The table below lists the electron–phonon coupling constant and minimum optical phonon frequency of 10 crystals that contain ruthenium, all of which were calculated with PBEsol in the unnamed plane-wave code.

| crystal | electron–phonon coupling λ | min. optical phonon at Γ (cm⁻¹) |
|---|---|---|
| TiTaRu2 (P4/mmm) | 0.822 | 127 |
| PtRuW2 (Pmm2) | 0.641 | 92 |
| CuPtIrRu (P3m1) | 0.455 | 61 |
| CuRuW2 (I4/mmm) | 1.570 | 84 |
| NiRu (R-3m) | 0.482 | 141 |
| NiRu2 (P-62m) | 0.492 | 180 |
| AlGaRu2 (Heusler) | 0.378 | 174 |
| TiRuMo2N4 (P3m1) | 0.556 | 96 |
| Al3NiCuRu (P4mm) | 0.315 | 126 |
| Al3PtRu2 (Cmmm) | 0.106 | 111 |

In this table, the minimum optical phonon frequency and the electron–phonon coupling constant do not seem to be related in any clear way. Of all the crystals in the table, CuRuW2 has the largest electron–phonon coupling constant at 1.570, while Al3PtRu2 has the smallest electron–phonon coupling constant at 0.106.